### Maximum shift of a host atom, outward shift of the neighbours, gap between filled and empty levels and defect formation energy, computed for tellurium vacancies

This table contains 9 tellurium vacancies with their maximum shift of a host atom, outward shift of the neighbours, gap between filled and empty levels and defect formation energy, calculated with r2SCAN+rVV10 in the unnamed code.

| crystal | crystal structure | defect | max. shift of a host atom (Å) | mean outward shift of neighbours (Å) | gap between filled and empty levels (eV) | defect formation energy (eV) |
|---|---|---|---|---|---|---|
| GeSb2Te2Se2 | R3m | Te vacancy (3-fold site), cell of 27 atoms | 0.183 | −0.096 | 0.19 | 1.50 |
| GeBi4Te7 | P-3m1 | Te vacancy (site 1 of 4), cell of 35 atoms | 0.194 | −0.190 | 0.52 | 1.82 |
| W2Mo2Te5Se2S | Cm | Te vacancy (site 5 of 5), cell of 23 atoms | 0.167 | −0.113 | 0.41 | 2.46 |
| Ge2SnSb6Te9S3 | Cm | Te vacancy (site 6 of 6), cell of 41 atoms | 0.579 | −0.296 | 0.00 | 1.75 |
| Mo2Te3Se | P3m1 | Te vacancy (site 1 of 3), cell of 23 atoms | 0.108 | −0.086 | 0.24 | 2.80 |
| Pb4TeSe3 | Pm-3m | Te vacancy, cell of 31 atoms | 0.166 | −0.166 | 0.00 | 1.93 |
| GeBi2Te4 | R3m | Te vacancy (next to 3 Bi and 3 Ge), cell of 27 atoms | 0.187 | −0.089 | 0.27 | 1.92 |
| In4TeSeS2 | P3m1 | Te vacancy, cell of 31 atoms | 0.346 | −0.329 | 0.64 | 1.59 |
| BiSb3Te5Se | R3m | Te vacancy (site 3 of 5), cell of 29 atoms | 0.236 | −0.197 | 0.30 | 1.55 |

The largest value of maximum shift of a host atom belongs to the Te vacancy in Ge2SnSb6Te9S3 (0.579 Å), the smallest to the Te vacancy in Mo2Te3Se (0.108 Å). A larger maximum shift of a host atom mostly goes with a smaller outward shift of the neighbours. The Te vacancy in GeBi2Te4 and the Te vacancy in Pb4TeSe3 do not follow this tendency. The maximum shift of a host atom of the Te vacancy in GeBi2Te4 is larger (0.187 Å vs. 0.166 Å), yet its outward shift of the neighbours is larger than that of the Te vacancy in Pb4TeSe3 (−0.089 Å vs. −0.166 Å). The 3 crystals that contain sulfur have a mean maximum shift of a host atom of 0.364 Å. For the others, the mean is 0.179 Å. Defect energies are for neutral defects, with atoms exchanged with the pure elements.